For 12 crystals of three elements, I calculated the density and mean nearest-neighbour distance with r2SCAN in VASP, and the results are in the table below. Only the mean atomic mass is not a result of the calculations, since it follows from the formula.

| crystal | structure | density (g/cm³) | mean atomic mass (u) | mean nearest-neighbour distance (Å) |
|---|---|---|---|---|
| LaTlTe2 | R-3m | 6.5 | 150 | 3.3119 |
| AgBiI4 | Imma | 5.7 | 137 | 3.0580 |
| SrAg2Te2 | P-3m1 | 6.3 | 112 | 2.9728 |
| MnAg2Si | Heusler | 7.7 | 75 | 2.7550 |
| CaCdO2 | P4/nmm | 5.7 | 46 | 2.3428 |
| Zr2CN | Pnnm | 6.9 | 52 | 2.3152 |
| K2PtF4 | P4/mmm | 4.6 | 50 | 2.2122 |
| CaPd4O8 | R-3m | 5.4 | 46 | 2.0657 |
| TiSnO4 | P-42_1m | 5.6 | 38 | 1.9748 |
| VPbO3 | P4mm | 7.5 | 61 | 1.9374 |
| WBC | P-6m2 | 12.5 | 69 | 1.9347 |
| TiRuO4 | P-42_1m | 5.6 | 35 | 1.9323 |

Crystals with a higher mean atomic mass mostly have a larger mean nearest-neighbour distance as well, though not in every case. Against this, WBC has a higher mean atomic mass than CaCdO2 (69 u against 46 u), while its mean nearest-neighbour distance is smaller: 1.9347 Å against 2.3428 Å. The largest mean nearest-neighbour distance belongs to LaTlTe2 (3.3119 Å), while TiRuO4 has the smallest (1.9323 Å).